The table below lists the formation energy, transverse speed of sound and Poisson's ratio of 8 crystals of four elements. I calculate all values with PET-OMat-S in UPET.

```
crystal	structure	formation energy (eV/atom)	transverse speed of sound (km/s)	Poisson's ratio
ZrHf3Ti2N6	C2/m	-1.782	3.760	0.2598
ZrHf3Si3Ge	Pm	-0.793	2.993	0.2546
CoNi2RuSi8	P2/m	-0.374	2.803	0.3848
VCo8Si2Ge	Pm	-0.303	3.425	0.2999
CdAgAsS3	Cc	-0.284	1.728	0.2838
Ge3Sn2Te4Se	Cm	-0.190	1.670	0.2634
CuAg3Pd2Sn2	Amm2	-0.155	1.562	0.3889
GaIn2As2P	Immm	0.010	1.971	0.3254
```

GaIn2As2P has the highest formation energy in the table, 0.010 eV/atom, and ZrHf3Ti2N6 the lowest, -1.782 eV/atom. Crystals with a higher formation energy mostly have a lower transverse speed of sound, though not without exception. Against this tendency, GaIn2As2P has a higher formation energy than Ge3Sn2Te4Se (0.010 eV/atom against -0.190 eV/atom) and yet a higher transverse speed of sound (1.971 km/s against 1.670 km/s).